Each of the 17 films with (010) faces that contain molybdenum in the table has its work function, mean nearest-neighbour distance and surface energy listed, as calculated with PBEsol in Quantum ESPRESSO.

| crystal | crystal structure | film | work function (eV) | mean nearest-neighbour distance (Å) | surface energy (J/m²) |
|---|---|---|---|---|---|
| Ti3MoN2(010) | Imm2 | 6.2 Å | 3.605 | 2.00 | 2.134 |
| Ti3MoCN(010) | Imm2 | 8.4 Å | 3.689 | 2.02 | 2.191 |
| TiMo3N2(010) | Imm2 | 6.3 Å | 3.896 | 2.03 | 2.202 |
| TiMo3CN(010) | Imm2 | 6.4 Å | 4.228 | 2.04 | 2.259 |
| ZrHfMo2C4(010) | C2/m | 6.3 Å | 3.802 | 2.08 | 3.077 |
| MoP2(010) | Cmc2_1 | 11.1 Å | 4.840 | 2.26 | 1.592 |
| HfMoSi(010) | Pnma | 3.5 Å | 3.996 | 2.46 | 2.649 |
| NbMo5(010) | Cmmm | 4.5 Å | 4.536 | 2.54 | 2.924 |
| Mo2Si3Ge(010) | Amm2 | 9.1 Å | 4.289 | 2.54 | 2.285 |
| WMoSi3Ge(010) | Amm2 | 6.8 Å | 4.367 | 2.54 | 2.337 |
| Ta2WMo2(010) | Fmmm | 4.6 Å | 4.670 | 2.61 | 3.006 |
| WMo4(010) | Fmmm | 8.9 Å | 4.750 | 2.65 | 3.195 |
| W2Mo(010) | Fmmm | 8.9 Å | 4.871 | 2.66 | 3.410 |
| WMo(010) | Cmmm | 11.1 Å | 4.736 | 2.66 | 3.364 |
| NbWMo2(010) | Cmmm | 9.0 Å | 4.678 | 2.68 | 3.076 |
| Ta2W2Mo(010) | Cm | 6.7 Å | 4.845 | 2.70 | 3.283 |
| TaWMo(010) | Fmm2 | 11.3 Å | 4.762 | 2.70 | 3.141 |

Crystals with a larger mean nearest-neighbour distance mostly have a higher surface energy as well. Compare Mo2Si3Ge(010) with ZrHfMo2C4(010). With 2.54 Å, Mo2Si3Ge(010) has a larger mean nearest-neighbour distance than ZrHfMo2C4(010) (2.08 Å), and still its surface energy of 2.285 J/m² is lower than that of ZrHfMo2C4(010), which is 3.077 J/m². The same happens for MoP2(010) and TiMo3N2(010). Although MoP2(010) has the larger mean nearest-neighbour distance of the two (2.26 Å for MoP2(010), 2.03 Å for TiMo3N2(010)), its surface energy is lower, with 1.592 J/m² against 2.202 J/m² for TiMo3N2(010).